This table contains 13 films with (110) faces. For each, the ionisation energy, band gap and electron affinity were calculated with r2SCAN+D4 in the unnamed plane-wave code.

```
crystal,crystal structure,film,ionisation energy (eV),band gap (eV),electron affinity (eV)
Ag2O3(110),Fdd2,16.2 Å,6.34,0.270,6.069
ZnCdO2(110),P4/mmm,6.8 Å,4.68,0.325,4.357
GaSb(110),zinc blende,8.8 Å,4.72,0.756,3.962
BP(110),zinc blende,8.0 Å,5.87,0.780,5.095
ZnTe(110),zinc blende,6.6 Å,5.43,1.862,3.569
BeTe(110),zinc blende,17.8 Å,5.45,2.007,3.443
AgGaS2(110),I-42d,6.0 Å,6.17,2.367,3.798
MgO(110),rock salt,6.0 Å,4.90,2.609,2.287
Mg3ZnO4(110),P4/mmm,10.6 Å,4.90,3.081,1.818
Cs5I2Cl3(110),–,"14 Å, I at the surface",5.31,3.839,1.468
ThSiO4(110),I4_1/amd,10.1 Å,7.27,4.745,2.521
CsCl(110),–,"14 Å, Cl at the surface",5.67,5.181,0.484
MgF2(110),rutile,16.4 Å,9.29,6.958,2.334
```

In most cases, a larger band gap goes with a smaller electron affinity. MgF2(110) and Cs5I2Cl3(110) depart from this tendency. The band gap of MgF2(110) is larger (6.958 eV against 3.839 eV), but its electron affinity is larger (2.334 eV against 1.468 eV).